# Table of lattice parameter a, formation energy and band gap for crystals of space group R3m that contain molybdenum

For 7 crystals of space group R3m that contain molybdenum, the table gives the lattice parameter a, formation energy and band gap as calculated with r2SCAN+rVV10 in the unnamed plane-wave code.

\begin{tabular}{lrrr}
\hline
crystal & a (Å) & formation energy (eV/atom) & band gap (eV) \\
\hline
MoSe2 & 3.3082 & -0.75 & 1.0 \\
Ti3Co7Mo3 & 4.6902 & -0.05 & 0.0 \\
Ti3Cu7Mo3 & 4.7809 & 0.06 & 0.0 \\
MoTeS & 3.3562 & -0.63 & 0.6 \\
Mo2TeSeS2 & 3.2967 & -0.76 & 0.6 \\
MoTe2 & 3.5464 & -0.30 & 0.9 \\
MoSeS & 3.2407 & -0.91 & 0.9 \\
\hline
\end{tabular}

The lattice parameter a is largest for Ti3Cu7Mo3 and smallest for MoSeS: 4.7809 Å against 3.2407 Å. In this table, the order by lattice parameter a and the order by formation energy agree completely. On average, the lattice parameter a is 3.2819 Å for the 3 crystals that contain selenium and 4.0934 Å for the others.